## Effective electron mass, mean nearest-neighbour distance and band gap of selected crystals that contain scandium

For 12 crystals that contain scandium, the effective electron mass, mean nearest-neighbour distance and band gap given below were computed with SIESTA at the vdW-DF-cx level. The mean atomic mass is not a computed quantity but follows directly from the chemical formula.

```
crystal,electron mass (mₑ),mean atomic mass (u),mean nearest-neighbour distance (Å),band gap (eV)
ScN (P6_3/mmc),0.34,29.48,2.1369,0.370
ScGe2SbTe5 (P3m1),0.27,105.55,2.9413,0.379
YSc6InN8 (Cmmm),0.25,36.59,2.2462,0.390
Sc4GeTe7 (P-3m1),0.65,95.47,2.8804,0.398
ScGaCu2O4 (P-3m1),0.45,38.22,1.9007,1.006
YScIn2N4 (R3m),0.35,52.44,2.3237,1.070
Sc2I3Br3 (R3),1.69,88.79,2.7293,1.867
ScInN2 (R-3m),0.66,46.95,2.2736,1.896
ScAgO2 (P6_3/mmc),0.56,46.21,2.0885,2.146
Sc2Br3F3 (R3),2.60,48.33,2.2710,2.978
Sc2GaInO6 (R3),0.43,37.04,2.0320,3.021
ScBO3 (R-3c),1.42,20.75,1.5377,4.336
```

- Crystals with a larger effective electron mass tend to have a larger band gap.
- A counterexample is given by Sc2I3Br3 and Sc2GaInO6. With an effective electron mass of 1.69 mₑ, Sc2I3Br3 exceeds Sc2GaInO6 (0.43 mₑ) in this respect, but its band gap, 1.867 eV, is smaller than the 3.021 eV found for Sc2GaInO6.
- The effective electron mass ranges from 0.25 mₑ for YSc6InN8 to 2.60 mₑ for Sc2Br3F3.